## Calculated substitution energy, distance to the site's neighbours and change in volume per atom for hafnium-doped crystals

I ran rev-vdW-DF2 calculations in VASP for 11 hafnium-doped crystals, and the table collects their substitution energy, distance to the site's neighbours and change in volume per atom.

| crystal | crystal structure | defect | substitution energy (eV) | mean distance to neighbours (Å) | change in volume (%) |
|---|---|---|---|---|---|
| Bi2BrClO2 | P4mm | Hf-doped, cell of 24 atoms | −3.29 | 2.089 | −0.6 |
| SnO | P4/nmm | Hf-doped, cell of 32 atoms | −2.04 | 2.042 | −2.5 |
| BiSI | Pnma | Hf-doped, cell of 24 atoms | −1.31 | 2.438 | 1.2 |
| TiS3 | P2_1/m | Hf-doped, cell of 32 atoms | −0.74 | 2.599 | 1.4 |
| TaWMo2Se8 | P-6m2 | Hf-doped, cell of 36 atoms | −0.70 | 2.640 | 1.2 |
| ZrTiTeSe3 | Pm | Hf-doped, cell of 24 atoms | −0.57 | 2.701 | 1.9 |
| ZrTiSeS3 | P3m1 | Hf-doped, cell of 24 atoms | −0.08 | 2.528 | −0.2 |
| ZrPt2Se6 | P-3m1 | Hf-doped, cell of 36 atoms | 0.09 | 2.680 | 0.1 |
| ZrTe2 | CdI2 type | Hf-doped, cell of 27 atoms | 0.24 | 2.884 | 0.0 |
| ScGe2SbTe5 | P3m1 | Hf-doped, cell of 36 atoms | 1.42 | 2.919 | 0.0 |
| Sc2Ge2Te5 | P-3m1 | Hf-doped, cell of 36 atoms | 1.51 | 2.926 | −0.5 |

Of all entries, Hf-doped ZrTiTeSe3 has the largest change in volume per atom, at 1.9 %, and Hf-doped SnO has the smallest, at −2.5 %. Knowing the distance to the site's neighbours of a crystal here tells you little about its change in volume per atom. The 3 crystals that contain titanium have a mean change in volume per atom of 1.0 %. The others average −0.1 %. The defects are neutral, and their energies are for atoms exchanged with the pure elements.